### Fermi velocity and density of states near the Fermi level for a set of crystals of three elements

Collected here are the Fermi velocity and density of states near the Fermi level of 10 crystals of three elements, as obtained from r2SCAN calculations in VASP. Relaxed structures were taken from a prior step with PBE. The mean atomic mass in the table is not a result of the calculations but follows from the formula.

<table>
<tr><th>crystal</th><th>structure</th><th>mean Fermi velocity (×10⁵ m/s)</th><th>DOS within 0.2 eV of the Fermi level (states/eV per atom)</th><th>mean atomic mass (u)</th></tr>
<tr><td>InCuAg</td><td>P3m1</td><td>11.17</td><td>0.3</td><td>95</td></tr>
<tr><td>BeNiCu2</td><td>P4/mmm</td><td>6.82</td><td>0.3</td><td>49</td></tr>
<tr><td>AgPd2Sn</td><td>F-43m</td><td>9.49</td><td>0.4</td><td>110</td></tr>
<tr><td>In2SbP</td><td>C222</td><td>9.19</td><td>0.4</td><td>96</td></tr>
<tr><td>In2CuSn</td><td>P4/mmm</td><td>8.48</td><td>0.4</td><td>103</td></tr>
<tr><td>SiSn2C</td><td>Pmm2</td><td>6.55</td><td>0.4</td><td>69</td></tr>
<tr><td>CdNiSe2</td><td>R3m</td><td>3.54</td><td>0.5</td><td>82</td></tr>
<tr><td>Ti2CN</td><td>Imm2</td><td>2.86</td><td>0.6</td><td>30</td></tr>
<tr><td>CdCuO2</td><td>R3m</td><td>1.82</td><td>0.6</td><td>52</td></tr>
<tr><td>TiTaN2</td><td>Imm2</td><td>2.50</td><td>0.7</td><td>64</td></tr>
</table>

On the whole, a higher density of states near the Fermi level goes with a lower Fermi velocity in this table. AgPd2Sn and BeNiCu2 run against this tendency: the density of states near the Fermi level of AgPd2Sn is higher (0.4 states/eV per atom against 0.3 states/eV per atom), yet its Fermi velocity is higher (9.49 ×10⁵ m/s against 6.82 ×10⁵ m/s). Among these crystals, the highest Fermi velocity belongs to InCuAg (11.17 ×10⁵ m/s) and the lowest Fermi velocity to CdCuO2 (1.82 ×10⁵ m/s). Taken on their own, the 3 crystals that contain indium give a mean Fermi velocity of 9.61 ×10⁵ m/s, against 4.80 ×10⁵ m/s for the rest.